Calculated longitudinal speed of sound and Poisson's ratio of crystals that contain hafnium

Here 12 crystals that contain hafnium are set out with their longitudinal speed of sound and Poisson's ratio. None of these figures is measured: each was computed with MACE-MPA-0 in MACE 0.3.16.

| crystal | structure | longitudinal speed of sound (km/s) | Poisson's ratio |
|---|---|---|---|
| HfTi2N3 | P2/m | 7.3 | 0.2645 |
| Hf2CrN3 | C2/c | 5.4 | 0.3003 |
| Zr2HfSi3C6 | P31m | 6.3 | 0.3863 |
| ZrHfSi2Ge2 | C2 | 5.5 | 0.2359 |
| HfVSe4 | Pc | 3.2 | 0.2812 |
| HfO2 | Pa-3 | 6.1 | 0.3078 |
| CaHfMoO6 | P312 | 5.2 | 0.2966 |
| HfTiNb4Mn2P4 | Pm | 5.9 | 0.2989 |
| HfO2 | Pbca | 5.6 | 0.3197 |
| Hf3TiN4 | Pm-3m | 6.3 | 0.2901 |
| ZrHf2SnO8 | P1 | 6.1 | 0.3086 |
| KYHf2O6 | P4/mmm | 6.3 | 0.2840 |

The longitudinal speed of sound does not follow the Poisson's ratio in any obvious way here. With Poisson's ratios of 0.2812 and 0.2840, HfVSe4 and KYHf2O6 are close in Poisson's ratio. Their longitudinal speeds of sound, however, are 3.2 km/s and 6.3 km/s respectively.